# Calculated net spin moment per atom and surface energy of films with (11-20) faces

Listed below are the net spin moment per atom and surface energy of 7 films with (11-20) faces. None of the values is taken from experiment: each was calculated with PBE, with VASP used for the runs.

\begin{tabular}{lrrrr}
\hline
crystal & crystal structure & film & net moment per atom (μB) & surface energy (J/m²) \\
\hline
FePd(11-20) & R-3m & 5.4 Å & 1.65 & 1.61 \\
NiPd(11-20) & WC type & 4.1 Å & 0.56 & 1.64 \\
KGdSeO(11-20) & R3m & 5.8 Å & 1.75 & 0.36 \\
CrAgSe2(11-20) & R3m & 3.8 Å & 0.75 & 0.31 \\
CoPd(11-20) & R-3m & 9.4 Å & 1.10 & 1.64 \\
MnCdSe2(11-20) & R3m & 6.4 Å & 1.25 & 0.34 \\
MnCu(11-20) & R-3m & 5.1 Å & 1.86 & 1.52 \\
\hline
\end{tabular}

For the crystals listed here, the surface energy cannot be predicted from the net spin moment per atom in any clear way. The net spin moment per atom ranges from 0.56 μB for NiPd(11-20) to 1.86 μB for MnCu(11-20).